The table lists 8 crystals of two elements with their volume per atom, minimum direct gap and density. All values come from revPBE+D3(BJ) calculations run in SIESTA 5.4.2.

```
crystal             volume per atom (Å³)  minimum direct gap (eV)  density (g/cm³)
Sb2Te3 (Pnma)                      31.23                      0.3             6.66
InSe (C2/m)                        25.33                      1.0             6.35
CdSe (zinc blende)                 28.86                      0.8             5.51
CdS (zinc blende)                  25.17                      1.4             4.77
SrF2 (Pnma)                        15.33                      7.2             4.54
MgSe (rock salt)                   20.09                      2.9             4.27
Si3N4 (I-43d)                       9.52                      4.3             3.50
RbH (rock salt)                    27.12                      3.1             2.65
```

In the table, SrF2 has the largest minimum direct gap. That value is 7.2 eV. At the other end sits Sb2Te3, with 0.3 eV. Now compare the minimum direct gap with the volume per atom. Crystals whose minimum direct gap is larger mostly have a smaller volume per atom. This is a tendency, not a strict rule. RbH and CdS break the pattern. The minimum direct gap of RbH is larger: 3.1 eV against 1.4 eV. But its volume per atom is larger: 27.12 Å³ against 25.17 Å³.